This table collects the calculated density and volume per atom of 13 crystals of space group P3m1. SIESTA 5.4.2 serves for all calculations, which use PBE+U.

```json
[
  {"crystal": "ZrSi3O8", "density (g/cm³)": 2.054, "volume per atom (Å³)": 20.448},
  {"crystal": "BaSrSnPbO6", "density (g/cm³)": 5.764, "volume per atom (Å³)": 18.636},
  {"crystal": "ZrSn3O8", "density (g/cm³)": 2.596, "volume per atom (Å³)": 30.666},
  {"crystal": "TiSiSn2O8", "density (g/cm³)": 2.380, "volume per atom (Å³)": 25.661},
  {"crystal": "Zr2TiPb3O9", "density (g/cm³)": 7.710, "volume per atom (Å³)": 14.300},
  {"crystal": "TiSn3O8", "density (g/cm³)": 2.515, "volume per atom (Å³)": 29.265},
  {"crystal": "TiSi3O8", "density (g/cm³)": 1.853, "volume per atom (Å³)": 19.430},
  {"crystal": "BaSrVSnO6", "density (g/cm³)": 5.251, "volume per atom (Å³)": 15.514},
  {"crystal": "TiSi2SnO8", "density (g/cm³)": 2.163, "volume per atom (Å³)": 22.437},
  {"crystal": "BaSrMnSnO6", "density (g/cm³)": 5.380, "volume per atom (Å³)": 15.265},
  {"crystal": "ZrHfTiPb3O9", "density (g/cm³)": 8.459, "volume per atom (Å³)": 14.175},
  {"crystal": "Hf2TiPb3O9", "density (g/cm³)": 9.217, "volume per atom (Å³)": 14.057},
  {"crystal": "ZrTi3O8", "density (g/cm³)": 1.883, "volume per atom (Å³)": 26.666}
]
```

- The table spans volume per atom values between 14.057 Å³, for Hf2TiPb3O9, and 30.666 Å³, for ZrSn3O8.
- A higher density mostly goes with a smaller volume per atom in this set.
- Compared with TiSi3O8, ZrSn3O8 has a higher density (2.596 g/cm³ against 1.853 g/cm³), yet a larger volume per atom (30.666 Å³ against 19.430 Å³), contrary to the trend.
- The mean atomic mass of ZrSn3O8 is 48 u, compared with 22 u for TiSi3O8. This heavier average mass outweighs the larger volume per atom of ZrSn3O8 and makes it denser than TiSi3O8, as density equals mean atomic mass over volume per atom.
- Another exception involves ZrSi3O8 and TiSn3O8. Here TiSn3O8 shows the higher density, 2.515 g/cm³ against 2.054 g/cm³, and nevertheless a larger volume per atom, 29.265 Å³ against 20.448 Å³ for ZrSi3O8.
- Heavier atoms explain why TiSn3O8 is denser than ZrSi3O8 even with more volume per atom. Its mean atomic mass of 44 u exceeds the 25 u of ZrSi3O8, and density depends on mean atomic mass divided by volume per atom.
- We split the table into the 4 crystals that contain lead and the others. Their mean volume per atom is 15.292 Å³ and 22.817 Å³, respectively.